This table gives the band gap and formation energy of 19 crystals that contain magnesium. The figures were calculated, using PBE within GPAW 26.7.0. The column of mean atomic masses needs no calculation, since it comes straight from the formula.

```
crystal                band gap (eV)  formation energy (eV/atom)  mean atomic mass (u)
MgTiO3 (R3m)                    2.33                       -2.64                  24.0
BaMgFeH6 (F-43m)                1.45                       -0.24                  24.8
MgAl2 (Cmcm)                    0.00                        0.01                  26.1
MgCoO2 (Cm)                     0.55                       -1.62                  28.8
MgZnO2 (P-1)                    1.98                       -1.99                  30.4
CaMg (Imma)                     0.00                        0.02                  32.2
MgFeSn2H6 (Amm2)                0.00                        0.30                  32.4
MgFePbH6 (F-43m)                0.77                        0.04                  32.6
Ba3CaMg2B3O9F3 (R3)             3.99                       -2.96                  35.0
MgCo7O8 (P3m1)                  0.00                       -0.86                  35.3
Mg6SiGe2 (Immm)                 0.16                       -0.23                  35.5
MgZn6CdO8 (Imm2)                0.87                       -1.48                  41.1
SrMgCl4 (R-3m)                  3.80                       -2.04                  42.3
Mg2Ni3P (R-3m)                  0.00                       -0.49                  42.6
BaCaLiMgZn2 (Pm)                0.00                       -0.11                  56.6
LiMgPd2 (Heusler)               0.00                       -0.61                  61.0
Mg3Te2Se (C222)                 1.18                       -0.89                  67.8
Mg4Cd2P2I5Cl (I4/mmm)           0.00                       -0.67                  75.3
MgPb (C2/m)                     0.00                       -0.06                 115.8
```

- Of the crystals listed, MgFeSn2H6 has the highest formation energy (0.30 eV/atom) and Ba3CaMg2B3O9F3 the lowest (-2.96 eV/atom).
- As a general trend, a crystal with a higher formation energy tends to have a smaller band gap.
- The trend does not hold for MgFePbH6 and MgCo7O8. Although the formation energy of MgFePbH6 is higher (0.04 eV/atom against -0.86 eV/atom), its band gap of 0.77 eV is larger than the 0.00 eV of MgCo7O8.
- Averaged over the 6 crystals that contain oxygen, the formation energy is -1.93 eV/atom. For the remaining crystals it is -0.38 eV/atom.